Results for point defects in crystals that contain tellurium: substitution energy, density of states near the Fermi level and distance to the site's neighbours

For 13 point defects in crystals that contain tellurium, the substitution energy, density of states near the Fermi level and distance to the site's neighbours were calculated with PBE+D3(BJ) using VASP 6.6.1 and are given below.

\begin{tabular}{lrrrrr}
\hline
crystal & crystal structure & defect & substitution energy (eV) & DOS within 0.4 eV of the Fermi level (states/eV per atom) & mean distance to neighbours (Å) \\
\hline
GaTe & P6\_3/mmc & Cd-doped, cell of 32 atoms & 0.68 & 0.11 & 2.72 \\
Pt2TeSe2S & Pm & As-doped, cell of 24 atoms & 0.23 & 0.29 & 2.54 \\
PtTe2 & CdI2 type & Bi-doped, cell of 27 atoms & 0.14 & 0.37 & 2.78 \\
Hf2SnTe6 & P-3m1 & Bi-doped, cell of 36 atoms & 0.33 & 0.39 & 3.04 \\
VWTe2S2 & P-6m2 & Br-doped, cell of 24 atoms & -1.00 & 0.39 & 2.52 \\
Sn2TeSeS2 & P3m1 & Bi-doped, +1\% biaxial strain in the (0001) plane, cell of 24 atoms & 0.27 & 0.39 & 2.85 \\
ZrSnTe4 & P-3m1 & Ga-doped, cell of 24 atoms & 0.08 & 0.43 & 2.82 \\
ZrTeSe & P-6m2 & As-doped, cell of 24 atoms & 1.40 & 0.45 & 2.64 \\
HfTiTe4 & P-3m1 & Bi-doped, cell of 24 atoms & 3.14 & 0.46 & 3.02 \\
Zr2Te2SeS & P3m1 & Br-doped, cell of 24 atoms & -1.28 & 0.49 & 2.82 \\
HfTeS & P-6m2 & Cl-doped, cell of 24 atoms & -0.40 & 0.59 & 2.75 \\
NbWTe2Se2 & P-6m2 & In-doped, cell of 24 atoms & 2.55 & 0.63 & 2.93 \\
TaNbTe2Se2 & P-6m2 & As-doped, cell of 24 atoms & 1.45 & 0.70 & 2.58 \\
\hline
\end{tabular}

Across these crystals, the density of states near the Fermi level does not follow the substitution energy in any evident way. The density of states near the Fermi level spans from 0.11 states/eV per atom for Cd-doped GaTe to 0.70 states/eV per atom for As-doped TaNbTe2Se2. Defect energies are referenced to the pure elements as reservoirs for exchanged atoms, and all defects are neutral.